For 12 films with (110) faces, the table reports surface energy and electron affinity. All entries come from r2SCAN+rVV10 calculations run in the unnamed code.

| crystal | crystal structure | film | surface energy (J/m²) | electron affinity (eV) |
|---|---|---|---|---|
| Cs3AlF6(110) | Fm-3m | 6.5 Å | 0.3 | 0.91 |
| YScInN3(110) | I4mm | 7.0 Å | 1.2 | 2.62 |
| BeO(110) | P4_2/mnm | 11.4 Å | 4.2 | 3.09 |
| LaNiBi(110) | half-Heusler | 11.7 Å | 1.1 | 3.31 |
| PbSe(110) | rock salt | 8.8 Å | 0.4 | 3.43 |
| ScInN2(110) | P4/mmm | 9.1 Å | 1.3 | 3.52 |
| PbTe(110) | rock salt | 13.5 Å | 0.4 | 3.89 |
| PbS(110) | rock salt | 14.6 Å | 0.6 | 4.12 |
| TiNiGe(110) | half-Heusler | 7.9 Å | 2.6 | 4.12 |
| LuVO4(110) | I4_1/amd | 7.5 Å | 1.1 | 4.86 |
| TiO2(110) | rutile | 6.5 Å | 0.7 | 5.02 |
| BP(110) | zinc blende | 6.4 Å | 2.3 | 5.13 |

Among all entries, BP(110) shows the largest electron affinity (5.13 eV) and Cs3AlF6(110) the smallest (0.91 eV). In this set, knowing the surface energy of a crystal says little about its electron affinity.